Here we collect the mean nearest-neighbour distance and surface energy of 10 films that contain potassium. Every value was calculated with MACE-MPA-0, using MACE.

```
crystal	crystal structure	film	mean nearest-neighbour distance (Å)	surface energy (J/m²)
KLaC2O6(010)	C2/m	7.6 Å	1.55	0.727
K2Si2Pb2O7(10-10)	P-3	5.0 Å	1.88	0.425
KLaTi2O6(100)	I-42m	5.5 Å	1.97	0.648
KTlO(010)	C2/m	7.2 Å	2.42	0.240
KMnP(100)	P4/nmm	7.6 Å	2.58	0.598
KMgAs(11-20)	P6_3mc	6.7 Å	2.76	0.460
KNaSe(001)	Pnma	8.8 Å	2.97	0.306
KMgSb(10-10)	P6_3mc	8.3 Å	3.01	0.342
K2S(111)	antifluorite	8.5 Å	3.25	0.192
KI(001)	rock salt	18.0 Å	3.58	0.086
```

As a rule of thumb, the mean nearest-neighbour distance tends to be smaller where the surface energy is higher. There are exceptions. Not all crystals follow this pattern. The surface energy is higher for KMnP(100) (0.598 J/m²) than for K2Si2Pb2O7(10-10) (0.425 J/m²), whereas the mean nearest-neighbour distance of KMnP(100) (2.58 Å) is larger than that of K2Si2Pb2O7(10-10) (1.88 Å). Looking down the mean nearest-neighbour distance column, the largest value belongs to KI(001) (3.58 Å) and the smallest to KLaC2O6(010) (1.55 Å).